### Calculated elastic constant C33, mean nearest-neighbour distance and bulk modulus for crystals that contain silver

Calculations with PBEsol in the unnamed code give the elastic constant C33, mean nearest-neighbour distance and bulk modulus of the 10 crystals that contain silver shown in the table.

| crystal | C33 (GPa) | mean nearest-neighbour distance (Å) | bulk modulus (GPa) |
|---|---|---|---|
| NiAgIr2 (P4/mmm) | 305.55 | 2.65 | 260.5 |
| NaAg2 (P6/mmm) | 114.48 | 2.80 | 56.0 |
| BeAg2SnS4 (I-4) | 83.85 | 2.24 | 70.8 |
| TiAl2Ag (I-4m2) | 166.54 | 2.75 | 113.8 |
| TiCu2Ag (I-4m2) | 173.35 | 2.67 | 147.3 |
| KAgTe (P4/nmm) | 38.47 | 3.08 | 26.0 |
| CdAgN (P-6m2) | 260.54 | 2.12 | 93.2 |
| CdAg2GeSe4 (I-42m) | 69.35 | 2.48 | 56.4 |
| VAg3 (P4/mmm) | 174.03 | 2.77 | 123.8 |
| Cu2AgSbSe4 (I-42m) | 78.03 | 2.43 | 64.3 |

Reading down the elastic constant C33 column, the highest value is that of NiAgIr2, 305.55 GPa, and the lowest value is that of KAgTe, 38.47 GPa. In general, the higher the bulk modulus, the higher the elastic constant C33, although the trend is not strict. An exception: TiCu2Ag has a higher bulk modulus than CdAgN (147.3 GPa and 93.2 GPa), but the elastic constant C33 of TiCu2Ag, 173.35 GPa, is lower than that of CdAgN, 260.54 GPa.